# Films with (10-10) faces that contain platinum: mean nearest-neighbour distance and surface energy

Set: 16 films with (10-10) faces that contain platinum. Quantities: mean nearest-neighbour distance and surface energy. Source: PET-OMat-S calculations in UPET.

```json
[
  {"crystal": "Ba2SrPt3Sb3(10-10)", "crystal structure": "R32", "film": "6.8 Å", "mean nearest-neighbour distance (Å)": 2.8323, "surface energy (J/m²)": 0.6},
  {"crystal": "AgPtBi2(10-10)", "crystal structure": "P-3m1", "film": "7.7 Å", "mean nearest-neighbour distance (Å)": 2.8198, "surface energy (J/m²)": 0.5},
  {"crystal": "Na2Pt(10-10)", "crystal structure": "P6_3/mmc", "film": "12.7 Å", "mean nearest-neighbour distance (Å)": 2.8027, "surface energy (J/m²)": 0.5},
  {"crystal": "PtTe(10-10)", "crystal structure": "NiAs type", "film": "14.6 Å", "mean nearest-neighbour distance (Å)": 2.7971, "surface energy (J/m²)": 0.3},
  {"crystal": "PdPt2Sn6(10-10)", "crystal structure": "P-3m1", "film": "15.7 Å", "mean nearest-neighbour distance (Å)": 2.7800, "surface energy (J/m²)": 0.6},
  {"crystal": "PtSn(10-10)", "crystal structure": "NiAs type", "film": "14.3 Å", "mean nearest-neighbour distance (Å)": 2.7423, "surface energy (J/m²)": 0.8},
  {"crystal": "AuPt(10-10)", "crystal structure": "R-3m", "film": "6.5 Å", "mean nearest-neighbour distance (Å)": 2.7419, "surface energy (J/m²)": 1.2},
  {"crystal": "PtTe2(10-10)", "crystal structure": "CdI2 type", "film": "7.0 Å", "mean nearest-neighbour distance (Å)": 2.6700, "surface energy (J/m²)": 0.4},
  {"crystal": "PtRh(10-10)", "crystal structure": "R-3m", "film": "4.7 Å", "mean nearest-neighbour distance (Å)": 2.5906, "surface energy (J/m²)": 1.9},
  {"crystal": "CuPt(10-10)", "crystal structure": "R-3m", "film": "5.5 Å", "mean nearest-neighbour distance (Å)": 2.5835, "surface energy (J/m²)": 1.8},
  {"crystal": "Mg2PtSi(10-10)", "crystal structure": "P6_3/mmc", "film": "7.4 Å", "mean nearest-neighbour distance (Å)": 2.5728, "surface energy (J/m²)": 1.3},
  {"crystal": "NiPt(10-10)", "crystal structure": "R-3m", "film": "6.3 Å", "mean nearest-neighbour distance (Å)": 2.5301, "surface energy (J/m²)": 2.1},
  {"crystal": "Al3Pt2(10-10)", "crystal structure": "P-3m1", "film": "3.7 Å", "mean nearest-neighbour distance (Å)": 2.4794, "surface energy (J/m²)": 1.8},
  {"crystal": "NiCu3Pt2(10-10)", "crystal structure": "P-3m1", "film": "4.7 Å", "mean nearest-neighbour distance (Å)": 2.4775, "surface energy (J/m²)": 1.8},
  {"crystal": "CoPt(10-10)", "crystal structure": "R-3m", "film": "3.8 Å", "mean nearest-neighbour distance (Å)": 2.4698, "surface energy (J/m²)": 1.9},
  {"crystal": "Pt2Si(10-10)", "crystal structure": "P-62m", "film": "22.5 Å", "mean nearest-neighbour distance (Å)": 2.4225, "surface energy (J/m²)": 1.4}
]
```

- Top of the range in mean nearest-neighbour distance: Ba2SrPt3Sb3(10-10), 2.8323 Å. Bottom: Pt2Si(10-10), 2.4225 Å.
- A larger mean nearest-neighbour distance usually goes with a lower surface energy in this table.
- PtRh(10-10) goes against this. Its mean nearest-neighbour distance is larger than that of Pt2Si(10-10) (2.5906 Å against 2.4225 Å). Yet its surface energy is higher (1.9 J/m² against 1.4 J/m²).